**Band gap, surface energy and ionisation energy computed for a set of films with (100) faces**

This table gives computed band gap, surface energy and ionisation energy for 13 films with (100) faces. The calculations used r2SCAN as implemented in GPAW 26.7.0.

| crystal | crystal structure | film | band gap (eV) | surface energy (J/m²) | ionisation energy (eV) |
|---|---|---|---|---|---|
| K2HBrO(100) | P2_1/m | 19.0 Å | 4.0 | 0.22 | 4.7 |
| ZrO2(100) | P4_2/nmc | 9.0 Å | 3.5 | 1.64 | 5.4 |
| HfTiO4(100) | I-4m2 | 7.8 Å | 3.4 | 0.85 | 7.1 |
| BaH2(100) | Pnma | 6.6 Å | 3.1 | 0.43 | 4.9 |
| TiGeO4(100) | P-42_1m | 6.8 Å | 2.8 | 1.03 | 8.4 |
| HfSnO4(100) | Cmmm | 16.9 Å | 2.0 | 1.23 | 7.7 |
| Pb2SeS(100) | P4/nmm | 4.3 Å | 1.9 | 0.21 | 5.0 |
| BaTeS2(100) | P-42_1m | 7.2 Å | 1.8 | 0.29 | 5.7 |
| YSc2In3N6(100) | C2/m | 13.9 Å | 1.7 | 1.27 | 4.4 |
| GaIn2SbAs2(100) | Imm2 | 8.6 Å | 1.3 | 0.55 | 5.1 |
| Pb4Te3S(100) | C2/m | 21.8 Å | 1.0 | 0.39 | 5.2 |
| In3Sb2As(100) | I-4m2 | 9.0 Å | 0.9 | 0.46 | 4.8 |
| Al2GaSb2As(100) | Imm2 | 6.4 Å | 0.4 | 0.68 | 5.2 |

At 4.0 eV, K2HBrO(100) shows the largest band gap of the set. Al2GaSb2As(100) shows the smallest, with 0.4 eV. The table gives no clear link between the band gap and the ionisation energy. The 3 crystals that contain arsenic have a mean band gap of 0.9 eV. The remaining crystals average 2.5 eV.